For 9 films with (010) faces, the mean nearest-neighbour distance and electron affinity were calculated with r2SCAN, using the unnamed code. The results are given in the following table.

| crystal | crystal structure | film | mean nearest-neighbour distance (Å) | electron affinity (eV) |
|---|---|---|---|---|
| PbSO3(010) | P2_1/m | 10.6 Å | 1.717 | 2.82 |
| MgWO4(010) | P2/c | 17.3 Å | 1.861 | 3.36 |
| SrAgBiSe3(010) | P2_1/m | 8.4 Å | 2.726 | 3.78 |
| AlGaIn2Sb4(010) | Cm | 9.1 Å | 2.700 | 3.86 |
| V2Mn2O7(010) | C2/m | 4.3 Å | 1.771 | 3.96 |
| Al3Ga3Sb2As4(010) | Cm | 18.8 Å | 2.484 | 4.05 |
| AlGaAsP(010) | Cm | 11.8 Å | 2.368 | 4.18 |
| AlGa4InN6(010) | Cm | 4.9 Å | 1.874 | 4.30 |
| HfTiO4(010) | P2/c | 11.2 Å | 1.885 | 4.42 |

In this table the electron affinity and the mean nearest-neighbour distance show no clear relation. Averaged over the 4 crystals that contain gallium, the electron affinity is 4.10 eV, against 3.67 eV for the remaining crystals.